We calculated density and volume per atom for 15 crystals of space group Pbca. The method was PET-MAD-S 1.6 and the program was UPET 0.3.1. The results are collected in the table below. The mean atomic mass is not a calculated result. It follows directly from the formula of each crystal.

| crystal | density (g/cm³) | mean atomic mass (u) | volume per atom (Å³) |
|---|---|---|---|
| HfO2 | 10.071 | 70.16 | 11.568 |
| AuSn2 | 9.618 | 144.80 | 24.998 |
| ZnBi | 8.465 | 137.18 | 26.911 |
| In2O3 | 7.367 | 55.53 | 12.516 |
| PdSe2 | 7.142 | 88.12 | 20.487 |
| CoSbS | 7.008 | 70.92 | 16.803 |
| WO3 | 7.003 | 57.96 | 13.743 |
| CdSb | 6.636 | 117.09 | 29.299 |
| SnO2 | 6.590 | 50.24 | 12.657 |
| CdAs | 6.508 | 93.67 | 23.901 |
| ZnAs | 6.002 | 70.15 | 19.407 |
| GeO2 | 5.988 | 34.88 | 9.672 |
| CdP | 5.540 | 71.69 | 21.488 |
| SiO2 | 4.141 | 20.03 | 8.031 |
| TiO2 | 4.122 | 26.62 | 10.723 |

The largest volume per atom in this set belongs to CdSb, and the smallest volume per atom belongs to SiO2. Their values are 29.299 Å³ and 8.031 Å³. Compare the columns for volume per atom and mean atomic mass. Where the volume per atom is larger, the mean atomic mass is mostly higher too. The tendency does not hold everywhere. Take WO3 and HfO2. The volume per atom of WO3 is 13.743 Å³ and that of HfO2 is 11.568 Å³, so WO3 has the larger volume per atom. Even so, the mean atomic mass of WO3 is lower than that of HfO2, 57.96 u compared with 70.16 u. Another exception is CdSb compared with AuSn2. CdSb has the larger volume per atom, 29.299 Å³ against 24.998 Å³. Yet its mean atomic mass is lower, 117.09 u compared with 144.80 u. Consider the series CdP 21.488 Å³, CdAs 23.901 Å³, CdSb 29.299 Å³. Only one element changes, moving down a group, and the volume per atom increases every time.